The table lists the change in volume per atom and distance to the site's neighbours of 8 point defects in crystals that contain carbon, which we calculate with LDA in CP2K 2026.2.

```json
[
  {"crystal": "Si2GeC", "crystal structure": "R3m", "defect": "Mg-doped, cell of 28 atoms", "change in volume (%)": -3.324, "mean distance to neighbours (Å)": 2.546},
  {"crystal": "BAsC2", "crystal structure": "Pmm2", "defect": "25% O, +1% biaxial strain in the (100) plane", "change in volume (%)": 11.365, "mean distance to neighbours (Å)": 2.187},
  {"crystal": "Ti5CN4", "crystal structure": "R-3m", "defect": "6.67% Zr", "change in volume (%)": 1.961, "mean distance to neighbours (Å)": 2.169},
  {"crystal": "Ti2CN", "crystal structure": "P4/mmm", "defect": "25% O", "change in volume (%)": 0.185, "mean distance to neighbours (Å)": 2.149},
  {"crystal": "SiC", "crystal structure": "wurtzite", "defect": "Sb-doped, cell of 36 atoms", "change in volume (%)": 2.744, "mean distance to neighbours (Å)": 2.068},
  {"crystal": "Ge5C3", "crystal structure": "P-43m", "defect": "8.33% N", "change in volume (%)": 0.000, "mean distance to neighbours (Å)": 2.065},
  {"crystal": "VInC2", "crystal structure": "P3m1", "defect": "25% N", "change in volume (%)": -1.754, "mean distance to neighbours (Å)": 1.862},
  {"crystal": "C", "crystal structure": "R-3m", "defect": "6.25% B", "change in volume (%)": 2.501, "mean distance to neighbours (Å)": 1.464}
]
```

The distance to the site's neighbours ranges from 1.464 Å for C with 6.25% B to 2.546 Å for Mg-doped Si2GeC. The change in volume per atom and the distance to the site's neighbours show no clear relation in this table.